**Calculated change in volume per atom, substitution energy and density of states near the Fermi level for a set of phosphorus-doped crystals**

Below are 7 phosphorus-doped crystals with their change in volume per atom, substitution energy and density of states near the Fermi level. The values were calculated with PBEsol, using the unnamed code.

```
crystal    crystal structure                     defect  change in volume (%)  substitution energy (eV)  DOS within 0.4 eV of the Fermi level (states/eV per atom)
Nb3Te                  Pm-3n  P-doped, cell of 32 atoms                  -1.5                     -0.94                                                      0.491
VSiC2                   P3m1  P-doped, cell of 48 atoms                  -0.4                      0.51                                                      0.374
Si5Ge6Pb                P3m1  P-doped, cell of 36 atoms                  -0.3                     -0.21                                                      0.203
ScB2                  P6/mmm  P-doped, cell of 24 atoms                   2.5                     -0.39                                                      0.282
SrCaRu2O6               Amm2  P-doped, cell of 30 atoms                   4.8                      5.04                                                      0.665
CoPtO2                  R-3m  P-doped, cell of 28 atoms                   3.3                      3.00                                                      0.583
V5S4                    I4/m  P-doped, cell of 27 atoms                   0.2                      0.43                                                      0.608
```

The substitution energy is highest for P-doped SrCaRu2O6 (5.04 eV) and lowest for P-doped Nb3Te (-0.94 eV). On the whole, the substitution energy is higher where the change in volume per atom is larger. P-doped ScB2 and P-doped VSiC2 go against this. The change in volume per atom of P-doped ScB2 is larger (2.5 % against -0.4 %), but its substitution energy is lower (-0.39 eV against 0.51 eV). All defects here are neutral. Their energies refer to atoms exchanged with the pure elements.